Table of mean nearest-neighbour distance and band gap for crystals of space group R-3m that contain lead

The following table holds calculated values of the mean nearest-neighbour distance and band gap for 7 crystals of space group R-3m that contain lead. The calculations were done with PBEsol in VASP.

\begin{tabular}{lrr}
\hline
crystal & mean nearest-neighbour distance (Å) & band gap (eV) \\
\hline
AlPb & 3.22 & 0.0 \\
ZnPb6Se7 & 2.97 & 0.0 \\
Fe6SiPb & 2.36 & 0.0 \\
CaPbSe2 & 2.98 & 1.3 \\
CaPbTe2 & 3.18 & 1.4 \\
YbPbS2 & 2.83 & 1.5 \\
CaPbS2 & 2.86 & 1.6 \\
\hline
\end{tabular}

Within this table, the mean nearest-neighbour distance gives no clear indication of the band gap. When one element is exchanged for heavier members of the same group, as in CaPbS2 1.6 eV, CaPbSe2 1.3 eV, CaPbTe2 1.4 eV, the band gap does not rise or fall throughout. A mean band gap of 1.4 eV is found for the 3 crystals that contain calcium, compared with 0.4 eV for the rest. Similar values of mean nearest-neighbour distance, 2.97 Å for ZnPb6Se7 and 2.98 Å for CaPbSe2, go here with clearly different band gaps: 0.0 eV and 1.3 eV.